This table holds volume per atom and density for 12 crystals that contain gallium. The values come from MACE-MPA-0 calculations in MACE. The column for mean atomic mass is derived from the formula alone.

\begin{tabular}{lrrr}
\hline
crystal & volume per atom (Å³) & density (g/cm³) & mean atomic mass (u) \\
\hline
Li4AlGa3O8 (C2) & 11.527 & 3.5 & 24.49 \\
GaBN2 (P3m1) & 8.700 & 5.2 & 27.14 \\
MgGaInO4 (R3m) & 12.076 & 5.4 & 38.98 \\
Sc2GaInN4 (Pmm2) & 11.393 & 6.0 & 41.31 \\
Ga3InCu4O8 (P-3m1) & 12.236 & 6.0 & 44.14 \\
ScGa3In2N6 (Pm) & 13.584 & 5.8 & 47.32 \\
Ca3Ga (Fm-3m) & 30.297 & 2.6 & 47.49 \\
GaAlAs2 (Pmc2\_1) & 23.644 & 4.3 & 61.64 \\
Ga4Ni3Pt (R3) & 13.429 & 10.0 & 81.26 \\
Ga3In4As7 (R3m) & 27.204 & 5.2 & 85.21 \\
GaBi (R-3m) & 27.271 & 8.5 & 139.35 \\
HfGaAu (P-6m2) & 18.293 & 13.5 & 148.39 \\
\hline
\end{tabular}

The volume per atom ranges from 8.700 Å³ for GaBN2 to 30.297 Å³ for Ca3Ga. The volume per atom tends to be larger where the mean atomic mass is higher. Compare HfGaAu and Ca3Ga: the mean atomic mass is 148.39 u against 47.49 u, the volume per atom 18.293 Å³ against 30.297 Å³, so HfGaAu combines a higher mean atomic mass with a volume per atom that is smaller.